Computed band gap and volume per atom for crystals of space group P-1

Here are the calculated band gap and volume per atom of 12 crystals of space group P-1. Method: r2SCAN, run in the unnamed code.

```
crystal     band gap (eV)  volume per atom (Å³)
TiTa8NbMo2            0.0                  17.5
Li2CuW2O8             1.1                  10.7
Si4GeSn               0.7                  22.7
Al3GaAs2P2            0.7                  22.2
ZrHfPb4               0.0                  25.2
RuP4                  1.3                  15.6
RuP3                  1.2                  15.3
ZrTa8Nb               0.0                  18.5
Sr2SeSO6              4.0                  14.7
AlGa3As2P2            0.7                  21.9
MgMnW2O8              1.7                  11.2
KLi3PbO4              2.1                  12.3
```

The 4 crystals that contain oxygen have a mean band gap of 2.2 eV. For the others, the mean is 0.6 eV. In most cases, the crystal with the larger volume per atom has the smaller band gap. The trend fails for Si4GeSn and TiTa8NbMo2. Si4GeSn has the larger volume per atom of the two, 22.7 Å³ against 17.5 Å³. Still, its band gap is larger, at 0.7 eV against 0.0 eV.